## Crystals that contain selenium compared by band gap and volume per atom

This table summarises the band gap and volume per atom of 11 crystals that contain selenium. The values are not measured but were calculated with PBEsol in the unnamed code.

```
crystal              band gap (eV)  volume per atom (Å³)
Mg2Cd2HgTe2Se3 (P1)           0.85                 29.92
Mg3Zn2Se5 (I4/mmm)            0.00                 19.48
Zn5Se2S3 (Cm)                 1.62                 20.41
TiCr3Se6 (R3)                 0.00                 18.62
GaAg2BSe2S2 (C2)              1.14                 19.72
Ba2CuSe3 (P-6)                0.00                 37.96
MgGa2Te3Se (P1)               1.49                 29.82
CdSnSe2 (P4/mmm)              0.00                 24.16
Zn2SeS (P2)                   1.08                 18.69
NaLiSe2 (P-3m1)               0.26                 21.93
NbVSe4 (P2_1/c)               0.00                 19.89
```

The volume per atom and the band gap show no discernible correlation here. The 3 crystals that contain zinc have a mean volume per atom of 19.53 Å³, compared with 25.25 Å³ for the remainder.